Crystals of space group I4/mmm that contain tin: volume per atom and density

The table lists the volume per atom and density of 7 crystals of space group I4/mmm that contain tin, as calculated with HISS in the unnamed plane-wave code. The mean atomic mass given in the table is derived from the formula, not from the calculations.

```
crystal      volume per atom (Å³)  mean atomic mass (u)  density (g/cm³)
Zr3Sn                        22.5                    98            7.234
Sc2FeGe2Sn4                  20.7                    85            6.811
Ni4Sn2BiSb                   17.9                   100            9.322
InNi4Sn2Sb                   17.4                    89            8.435
Ni4AgSn2Sb                   16.8                    88            8.661
GaNi4Sn2Sb                   16.7                    83            8.262
Ni4CuSn2Sb                   16.3                    82            8.387
```

Of all entries, the volume per atom is largest for Zr3Sn (22.5 Å³) and smallest for Ni4CuSn2Sb (16.3 Å³). Crystals with a higher mean atomic mass tend to have a larger volume per atom as well. This tendency is not followed by InNi4Sn2Sb and Sc2FeGe2Sn4. Although InNi4Sn2Sb has the higher mean atomic mass (89 u against 85 u), its volume per atom is smaller (17.4 Å³ against 20.7 Å³).